Calculated values of the density and volume per atom are reported for 16 crystals of space group I4/mmm that contain germanium. SevenNet 0.13.0 was used throughout, with SevenNet-l3i5 as the method.

| crystal | density (g/cm³) | volume per atom (Å³) |
|---|---|---|
| TaGe2 | 10.84 | 16.651 |
| LaPd2Ge2 | 8.31 | 19.869 |
| CaAg2Ge2 | 6.35 | 20.990 |
| CaCo2Ge2 | 6.16 | 16.337 |
| EuNi2Ge2 | 7.99 | 17.226 |
| SrZn2Ge2 | 5.72 | 21.096 |
| Ge2SnTe3 | 6.13 | 29.197 |
| LaCu2Ge2 | 7.43 | 18.381 |
| CaGe2 | 4.27 | 24.053 |
| SrAg2Ge2 | 6.70 | 22.237 |
| Ge2SnSe3 | 5.62 | 24.645 |
| MoGe2 | 8.65 | 15.426 |
| SrPd2Ge2 | 7.23 | 20.473 |
| SrCu2Ge2 | 6.32 | 18.903 |
| WGe2 | 11.79 | 15.448 |
| Ge2SnS3 | 4.48 | 22.265 |

The volume per atom ranges from 15.426 Å³ for MoGe2 to 29.197 Å³ for Ge2SnTe3. Crystals with a larger volume per atom tend to have a lower density. Contrary to this tendency, LaPd2Ge2 has a larger volume per atom than CaCo2Ge2 (19.869 Å³ against 16.337 Å³), while its density is higher (8.31 g/cm³ against 6.16 g/cm³). For LaPd2Ge2, a larger volume per atom is found than for CaCo2Ge2, yet its density is higher. The reason is the mean atomic mass, which amounts to 99.4 u for LaPd2Ge2 and 60.6 u for CaCo2Ge2. Because the density is the ratio of mean atomic mass to volume per atom, the heavier atoms of LaPd2Ge2 account for the difference. In the series Ge2SnS3 22.265 Å³, Ge2SnSe3 24.645 Å³, Ge2SnTe3 29.197 Å³, only one element changes, moving down a group of the periodic table, and the volume per atom increases at each step. When the crystals are grouped, the 3 that contain tin show a mean volume per atom of 25.369 Å³, while the remainder show 19.007 Å³. Although MoGe2 and WGe2 have nearly equal values of the volume per atom, 15.426 Å³ and 15.448 Å³, the density is 8.65 g/cm³ for MoGe2 and 11.79 g/cm³ for WGe2.